**Summary of density and mean nearest-neighbour distance for crystals of space group Pm**

The table below lists the density and mean nearest-neighbour distance of 12 crystals of space group Pm, calculated at the PBE+D3(BJ) level with VASP 6.6.1. The mean atomic mass is not a calculated result: it follows directly from the chemical formula.

```
crystal         density (g/cm³)  mean atomic mass (u)  mean nearest-neighbour distance (Å)
GaInBi4Sb2Te12            7.333                   140                               3.0060
WMo2SnTe8                 8.239                   126                               2.7748
ZrHfP2I2                  6.185                    98                               2.6776
VW3Te6Se2                 9.105                   127                               2.6305
HfW3Te3Se5                9.365                   126                               2.6027
Mg2BrCl3                  2.798                    39                               2.5299
Nb2W2Te3S5                7.244                    91                               2.5065
W2Mo2Se7S                 8.118                    95                               2.4988
NbW3Se5S3                 8.169                    95                               2.4638
HfSnP2Cl2                 5.451                    72                               2.4322
NbMo3Se2S6                5.573                    61                               2.4295
AlInSbN                   5.818                    69                               2.1992
```

On the whole, crystals with a higher mean atomic mass also have a higher density. Compare GaInBi4Sb2Te12 with WMo2SnTe8: mean atomic mass 140 u against 126 u, density 7.333 g/cm³ against 8.239 g/cm³. Here the higher mean atomic mass comes with a lower density, contrary to the tendency. For GaInBi4Sb2Te12, the volume per atom is 31.65 Å³, against 25.45 Å³ for WMo2SnTe8. That is why GaInBi4Sb2Te12 is the less dense crystal, even though its atoms are heavier. The 6 crystals that contain tungsten have a mean density of 8.373 g/cm³, against 5.526 g/cm³ for the remainder. The highest density belongs to HfW3Te3Se5 (9.365 g/cm³) and the lowest to Mg2BrCl3 (2.798 g/cm³).